Calculated net spin moments per atom of crystals that contain manganese

For 14 crystals that contain manganese, the net spin moments per atom given below were calculated with LDA in VASP. A note on structures. These were relaxed with PBE before the calculations here. Unlike the other columns, the mean atomic mass needs no calculation. The formula gives it.

\begin{tabular}{lrr}
\hline
crystal & mean atomic mass (u) & net moment per atom (μB) \\
\hline
Mn3Co3AsP2 (P-62m) & 53.16 & 0.97 \\
RbMnCuN2 (P-4m2) & 46.39 & 0.56 \\
MnCdPI (P3m1) & 81.31 & 0.93 \\
Mn2NiS4 (spinel) & 42.40 & 0.65 \\
MnFeNiPd (Pmmm) & 68.97 & 1.77 \\
MnCdTeSe (P3m1) & 93.48 & 1.18 \\
Mn3Co3Sb2As (P-62m) & 73.34 & 1.05 \\
Li2MgMn3O8 (R-3m) & 23.64 & 0.64 \\
MnCo2Ni (Pmm2) & 57.87 & 1.13 \\
VMnB2S6 (R-3) & 31.99 & 0.60 \\
NbMnO4 (Cmmm) & 35.31 & 0.67 \\
Mn5CdTe6 (C2/m) & 96.06 & 1.59 \\
MnFeTe2 (P-3m1) & 91.50 & 1.20 \\
MnNiGe (P6\_3/mmc) & 62.09 & 0.86 \\
\hline
\end{tabular}

For MnFeNiPd the net spin moment per atom is 1.77 μB. No crystal in the table goes above that. For RbMnCuN2 it is 0.56 μB, and none goes below. The mean atomic mass and the net spin moment per atom tend to rise together in this table. A crystal with a higher mean atomic mass will most often have a larger net spin moment per atom. A few may break the pattern. Here is a case that breaks the rule. MnCdPI has a mean atomic mass of 81.31 u, MnCo2Ni one of 57.87 u. So the mean atomic mass is higher for MnCdPI. Its net spin moment per atom is 0.93 μB, though, and that is smaller than 1.13 μB for MnCo2Ni. In this table, 3 crystals contain tellurium. Their mean net spin moment per atom is 1.32 μB. The remaining crystals average 0.89 μB.